Calculations with PBE+D3(BJ) in the unnamed plane-wave code provide the maximum shift of a host atom, outward shift of the neighbours and maximum gap near the Fermi level of 6 point defects in crystals that contain nitrogen, which are set out in the table below.

| crystal | crystal structure | defect | max. shift of a host atom (Å) | mean outward shift of neighbours (Å) | max. gap near the Fermi level (eV) |
|---|---|---|---|---|---|
| HfNCl | R-3m | Cl-on-N antisite, +1.6% biaxial strain in the (0001) plane, cell of 24 atoms | 0.332 | 0.3 | 1.62 |
| HfBrN | Pmmn | N-on-Br antisite, cell of 24 atoms | 0.070 | 0.0 | 1.46 |
| Zr2TiSnN4Cl4 | Fmm2 | Ti-on-Zr antisite, cell of 36 atoms | 0.188 | -0.1 | 1.31 |
| Al2GaInN4 | P-42m | In vacancy, cell of 31 atoms | 0.052 | 0.0 | 1.14 |
| BiSbN2F2 | C2/c | Bi-on-Sb antisite, cell of 24 atoms | 0.204 | 0.1 | 1.09 |
| AlB2PN2 | Cm | Al vacancy, cell of 35 atoms | 0.295 | 0.0 | 0.28 |

The outward shift of the neighbours offers little guidance as to the maximum gap near the Fermi level here, since the two show no clear connection across the table. Within this set, the Cl-on-N antisite in HfNCl has the largest maximum gap near the Fermi level, at 1.62 eV, whereas the Al vacancy in AlB2PN2 has the smallest maximum gap near the Fermi level, at 0.28 eV.